## Distance to the site's neighbours and change in volume per atom of point defects in crystals that contain aluminium

The table lists the distance to the site's neighbours and change in volume per atom of 12 point defects in crystals that contain aluminium. All values were calculated with MACE-MPA-0 in MACE.

```
crystal   crystal structure                                                                defect  mean distance to neighbours (Å)  change in volume (%)
AlH3                   R-3c  Si-doped, −1.6% biaxial strain in the (0001) plane, cell of 64 atoms                             1.62                 -0.25
AlBN2                   R3m                                            Ga-doped, cell of 28 atoms                             1.88                  0.75
AlGaO3                   Cm                                                                25% Sn                             2.11                  4.31
ScAl3N4               Pm-3m                                             S-doped, cell of 32 atoms                             2.32                  3.01
AlInO3                  R32                                            Cl-doped, cell of 40 atoms                             2.35                  2.77
AlAgSe2               I-42d                                            Zn-doped, cell of 32 atoms                             2.48                  0.74
Al2Pt          antifluorite                                                              12.5% Zn                             2.61                  0.29
InAlSb2                 R3m                                                              14.3% Si                             2.67                 -0.15
MnAlGe               P4/nmm                                                              12.5% Sn                             2.74                  2.45
Al13Os4                C2/m                                                              7.69% Cd                             2.90                  2.20
Al2GaAs3               C2/m                                            Pb-doped, cell of 30 atoms                             2.90                  3.13
Nb4AlC3            P6_3/mmc                                                                25% Si                             2.92                 -0.78
```

The distance to the site's neighbours ranges from 1.62 Å for Si-doped AlH3 to 2.92 Å for Nb4AlC3 with 25% Si. A clear link between change in volume per atom and distance to the site's neighbours is not seen here. A close pair in change in volume per atom is formed by Ga-doped AlBN2 and Zn-doped AlAgSe2, with 0.75 % and 0.74 %. In distance to the site's neighbours they are clearly apart: 1.88 Å and 2.48 Å.